Table of density of states near the Fermi level and net spin moment per atom for crystals of four elements

The table lists the density of states near the Fermi level and net spin moment per atom of 13 crystals of four elements, calculated with r2SCAN in VASP. The structures were not relaxed with the method used here but were obtained earlier with PBEsol. Unlike the calculated properties, the mean atomic mass requires nothing beyond the formula.

| crystal | DOS within 0.2 eV of the Fermi level (states/eV per atom) | mean atomic mass (u) | net moment per atom (μB) |
|---|---|---|---|
| Mn3GaCo3Ge (P4mm) | 0.8 | 60 | 1.58 |
| MnCoPd3Pt3 (P-4m2) | 0.7 | 127 | 1.01 |
| MnCoPdPt (P4mm) | 0.6 | 104 | 1.71 |
| Na2Mn2SbAs (P4mm) | 0.6 | 59 | 1.22 |
| Mn2Ni4PdPt (Pmm2) | 0.5 | 81 | 1.36 |
| Mn2Ni4AuPd (Pmmm) | 0.5 | 81 | 1.31 |
| CoRuBi2O6 (P4/mmm) | 0.5 | 67 | 0.45 |
| Sr2VReO6 (Fm-3m) | 0.4 | 51 | 0.14 |
| TiCrCN (R3m) | 0.4 | 31 | 0.60 |
| VMnS2O2 (Pm) | 0.4 | 34 | 0.68 |
| Co5PdSiGe2 (Amm2) | 0.4 | 64 | 0.60 |
| Al4Co2NiIr (P4/mmm) | 0.3 | 60 | 0.14 |
| TaRuSn2O6 (Fm-3m) | 0.3 | 62 | 0.10 |

No crystal in the table exceeds the net spin moment per atom of MnCoPdPt, which is 1.71 μB, and none falls below that of TaRuSn2O6, which is 0.10 μB. There is a general tendency for the net spin moment per atom to be larger where the density of states near the Fermi level is higher.

Compare MnCoPd3Pt3 (density of states near the Fermi level 0.7 states/eV per atom, net spin moment per atom 1.01 μB) with Mn2Ni4PdPt (density of states near the Fermi level 0.5 states/eV per atom, net spin moment per atom 1.36 μB). The density of states near the Fermi level is higher for MnCoPd3Pt3, but the net spin moment per atom is smaller, contrary to the tendency. Another exception is CoRuBi2O6. Its density of states near the Fermi level of 0.5 states/eV per atom is higher than the 0.4 states/eV per atom of VMnS2O2, yet its net spin moment per atom, 0.45 μB, is smaller than that of VMnS2O2 (0.68 μB).